In SIESTA, we ran WC calculations on 9 crystals that contain indium. The table holds the resulting volume per atom and density. Unlike the other columns, the mean atomic mass comes straight from the formula and not from the calculations.

```
crystal       structure  mean atomic mass (u)  volume per atom (Å³)  density (g/cm³)
InAlN2             P3m1                 42.45                13.066            5.396
Ga5InSb3As3        P3m1                 87.79                26.984            5.402
GaIn3Sb3P          Amm2                101.30                31.084            5.412
LiInO2         I4_1/amd                 38.44                11.129            5.735
Sc4AlGaIn2N8         Cm                 38.64                11.092            5.785
InCuO2             R-3m                 52.59                13.806            6.325
GaIn2         CdI2 type                 99.79                23.874            6.941
Zr2InC         P6_3/mmc                 77.32                18.062            7.108
InCu2Ag          P4/mmm                 87.45                15.253            9.520
```

With 31.084 Å³, the volume per atom of GaIn3Sb3P is the largest in this table. The volume per atom of Sc4AlGaIn2N8, 11.092 Å³, is the smallest. If you compare the volume per atom and the mean atomic mass column, you will see that a larger volume per atom mostly goes with a higher mean atomic mass. Ga5InSb3As3 and GaIn2 go against this tendency. The volume per atom is 26.984 Å³ for Ga5InSb3As3 and 23.874 Å³ for GaIn2, so it is larger for Ga5InSb3As3, but the mean atomic mass of Ga5InSb3As3 is lower: 87.79 u compared with 99.79 u. Among the crystals in the table, 4 contain gallium. Their mean volume per atom is 23.259 Å³, compared with 14.263 Å³ for all others.